Crystals of four elements and their minimum direct gap, density and volume per atom

Calculations with Quantum ESPRESSO at the PBE level have now been completed for 8 crystals of four elements, and the table gives their minimum direct gap, density and volume per atom.

| crystal | structure | minimum direct gap (eV) | density (g/cm³) | volume per atom (Å³) |
|---|---|---|---|---|
| CuBiSCl2 | Cmcm | 0.64 | 5.53 | 22.569 |
| YSc2GaN4 | I-4m2 | 0.69 | 5.23 | 12.096 |
| AlInB2N4 | Pm | 0.78 | 4.35 | 10.481 |
| MgZnFeH6 | F-43m | 2.02 | 3.97 | 7.041 |
| Li2Be2CS | P4mm | 2.05 | 2.04 | 10.318 |
| ScTaN2F2 | P-4m2 | 2.71 | 7.01 | 11.530 |
| KNaP2O6 | R3 | 4.72 | 3.19 | 11.467 |
| LuYSi2O7 | C2/m | 4.93 | 5.06 | 12.895 |

Among these crystals, ScTaN2F2 has the highest density (7.01 g/cm³) and Li2Be2CS the lowest (2.04 g/cm³). Where the volume per atom is larger, the density is usually higher too. The trend does not hold for LuYSi2O7 and ScTaN2F2. Although LuYSi2O7 has the larger volume per atom (12.895 Å³ against 11.530 Å³), its density is lower: 5.06 g/cm³ against 7.01 g/cm³. For each crystal, density follows from the mean atomic mass and the volume per atom: the first divided by the second, in u and Å³, times 1.6605 for g/cm³. On average, the density comes to 5.53 g/cm³ for the 3 crystals that contain nitrogen, against 3.96 g/cm³ for the rest.